Listed below are the band gap and lattice parameter a of 7 crystals with the rock-salt structure that contain hydrogen, as calculated with r2SCAN using the unnamed plane-wave code.

\begin{tabular}{lrr}
\hline
crystal & band gap (eV) & a (Å) \\
\hline
NaH & 4.4 & 4.795 \\
KH & 3.9 & 5.658 \\
LiH & 3.6 & 4.005 \\
RbH & 3.3 & 6.005 \\
VH & 0.0 & 3.922 \\
CoH & 0.0 & 3.685 \\
NiH & 0.0 & 3.680 \\
\hline
\end{tabular}

The band gap varies non-monotonically down the group in the series LiH 3.6 eV, NaH 4.4 eV, KH 3.9 eV, RbH 3.3 eV. Where the band gap is larger, the lattice parameter a is mostly larger too. Counter to this tendency, the lattice parameter a of NaH (4.795 Å) is smaller than that of RbH (6.005 Å), even though the band gap of NaH is larger (4.4 eV vs 3.3 eV).